## Table of effective electron mass, effective hole mass and formation energy across crystals of four elements

The following table gives calculated effective electron mass, effective hole mass and formation energy for 7 crystals of four elements. The calculations used PBE and were carried out in VASP 6.6.1.

```
crystal,structure,electron mass (mₑ),hole mass (mₑ),formation energy (eV/atom)
LuTaPb2O6,R3,1.033,1.1,-2.3041
Al12Sb2As9P,Pm,0.200,0.2,-0.4258
Tl3BiSbCl9,P3m1,0.967,0.9,-1.0070
Al2GaAs2P,P3m1,0.091,0.2,-0.4784
ScAl4BN6,P3m1,1.370,0.9,-1.1715
Cs2InTlCl6,R3m,0.202,0.6,-1.4683
Rb2CdSnI6,P4/m,0.483,0.3,-1.0300
```

The formation energy spans a range from -2.3041 eV/atom for LuTaPb2O6 up to -0.4258 eV/atom for Al12Sb2As9P. In most rows, a larger effective hole mass is paired with a lower formation energy. Treat this as a tendency, not a rule. Tl3BiSbCl9 and Cs2InTlCl6 go against this tendency. The effective hole mass of Tl3BiSbCl9 (0.9 mₑ) is larger than that of Cs2InTlCl6 (0.6 mₑ), yet its formation energy (-1.0070 eV/atom) is higher than the formation energy of Cs2InTlCl6 (-1.4683 eV/atom). Group the rows into the 3 crystals that contain aluminium and the rest. The first group has a mean formation energy of -0.6919 eV/atom, the second a mean of -1.4524 eV/atom.